Table of volume per atom, formation energy and density for a set of crystals that contain carbon

The table below lists the volume per atom, formation energy and density of 8 crystals that contain carbon, as calculated with PBE in GPAW 26.7.0. It should be stated that the mean atomic mass follows from the formula alone and is not a calculated quantity.

```json
[
  {"crystal": "Si2GeC3 (P6_3mc)", "volume per atom (Å³)": 11.1, "formation energy (eV/atom)": -0.02, "mean atomic mass (u)": 27.47, "density (g/cm³)": 4.104},
  {"crystal": "Zr3TaC4 (Pm-3m)", "volume per atom (Å³)": 12.5, "formation energy (eV/atom)": -0.89, "mean atomic mass (u)": 62.83, "density (g/cm³)": 8.373},
  {"crystal": "Ge4PbC3 (P3m1)", "volume per atom (Å³)": 16.8, "formation energy (eV/atom)": 0.82, "mean atomic mass (u)": 66.72, "density (g/cm³)": 6.578},
  {"crystal": "Si5Ge5C2 (P3m1)", "volume per atom (Å³)": 18.4, "formation energy (eV/atom)": 0.35, "mean atomic mass (u)": 43.97, "density (g/cm³)": 3.963},
  {"crystal": "Al4SiC2 (R3m)", "volume per atom (Å³)": 14.1, "formation energy (eV/atom)": 0.20, "mean atomic mass (u)": 22.86, "density (g/cm³)": 2.684},
  {"crystal": "TaNbC2 (Cm)", "volume per atom (Å³)": 11.2, "formation energy (eV/atom)": -0.65, "mean atomic mass (u)": 74.47, "density (g/cm³)": 11.024},
  {"crystal": "TaC (P3m1)", "volume per atom (Å³)": 14.1, "formation energy (eV/atom)": -0.09, "mean atomic mass (u)": 96.48, "density (g/cm³)": 11.392},
  {"crystal": "HfTaVC3 (P-3m1)", "volume per atom (Å³)": 11.0, "formation energy (eV/atom)": -0.67, "mean atomic mass (u)": 74.40, "density (g/cm³)": 11.278}
]
```

Among all entries, the formation energy is highest for Ge4PbC3, with 0.82 eV/atom, and lowest for Zr3TaC4, with -0.89 eV/atom. Where the volume per atom is larger, the formation energy is usually higher too.

This does not hold for Zr3TaC4 and Si2GeC3. The volume per atom is 12.5 Å³ for Zr3TaC4 and 11.1 Å³ for Si2GeC3, while the formation energy is -0.89 eV/atom and -0.02 eV/atom, so the formation energy of Zr3TaC4 is lower. Taking separately the 4 crystals that contain tantalum, one obtains a mean formation energy of -0.58 eV/atom. The other crystals give a mean of 0.34 eV/atom.